Calculated Fermi velocity, formation energy and density of states near the Fermi level for crystals of space group R3m that contain nitrogen

I calculated the Fermi velocity, formation energy and density of states near the Fermi level of 7 crystals of space group R3m that contain nitrogen with rev-vdW-DF2 in Quantum ESPRESSO, and the results are in the table below. The mean atomic mass column does not come from the calculations but from the chemical formula.

| crystal | mean atomic mass (u) | mean Fermi velocity (×10⁵ m/s) | formation energy (eV/atom) | DOS within 0.2 eV of the Fermi level (states/eV per atom) |
|---|---|---|---|---|
| InAuIN | 113.17 | 2.61 | 0.3795 | 0.337 |
| GaAuIN | 101.90 | 6.07 | 0.1565 | 0.338 |
| AlAuIN | 91.21 | 6.35 | −0.2932 | 0.331 |
| RuPbN2 | 84.07 | 2.36 | 0.5292 | 0.620 |
| BaRuN2 | 66.60 | 2.73 | 0.1732 | 0.527 |
| AlInBrN | 58.93 | 5.33 | −0.1776 | 0.205 |
| BSbN2 | 40.15 | 4.79 | 0.2677 | 0.242 |

The lowest Fermi velocity belongs to RuPbN2, at 2.36 ×10⁵ m/s. The highest belongs to AlAuIN, at 6.35 ×10⁵ m/s. Crystals with a higher Fermi velocity mostly have a lower formation energy. This does not hold for GaAuIN and AlInBrN. Although GaAuIN has a higher Fermi velocity, 6.07 ×10⁵ m/s against 5.33 ×10⁵ m/s, its formation energy of 0.1565 eV/atom is higher than the −0.1776 eV/atom of AlInBrN.